Calculated volume per atom and band gap in crystals that contain indium

This table covers 15 crystals that contain indium. For each crystal it gives volume per atom and band gap, as calculated with MS2 in VASP 6.6.1.

| crystal | volume per atom (Å³) | band gap (eV) |
|---|---|---|
| InAu6Sn (Fm-3m) | 17.983 | 0.000 |
| ScAl2In3N6 (P31m) | 13.541 | 1.325 |
| Y2ScInN4 (I-4m2) | 13.352 | 0.977 |
| ScInN2 (P4/mmm) | 12.080 | 0.602 |
| Y3InO (Pm-3m) | 21.503 | 0.000 |
| Sc2AlInO6 (R3) | 11.086 | 4.160 |
| InAlSb2 (P-4m2) | 31.838 | 0.954 |
| TaNbIn2O8 (P2) | 12.105 | 3.692 |
| In2Au (antifluorite) | 23.078 | 0.000 |
| InAlSb2 (R3m) | 31.864 | 0.852 |
| Ga5In3Sb8 (I-4m2) | 30.673 | 0.000 |
| LiIn2Pt (Heusler) | 17.119 | 0.000 |
| Sc3AlInN5 (Cm) | 11.080 | 1.479 |
| Sc3AlInN5 (R3m) | 11.046 | 1.203 |
| InAlN2 (P3m1) | 12.885 | 0.990 |

The volume per atom hardly separates Sc2AlInO6 (11.086 Å³) from Sc3AlInN5 (Cm) (11.080 Å³). The band gap does, at 4.160 eV against 1.479 eV. A larger volume per atom mostly goes with a smaller band gap. This is a tendency, not a strict rule. Compare InAlSb2 (P-4m2) with LiIn2Pt. The volume per atom of InAlSb2 (P-4m2) is larger: 31.838 Å³ against 17.119 Å³. The band gap of InAlSb2 (P-4m2) is larger: 0.954 eV against 0.000 eV.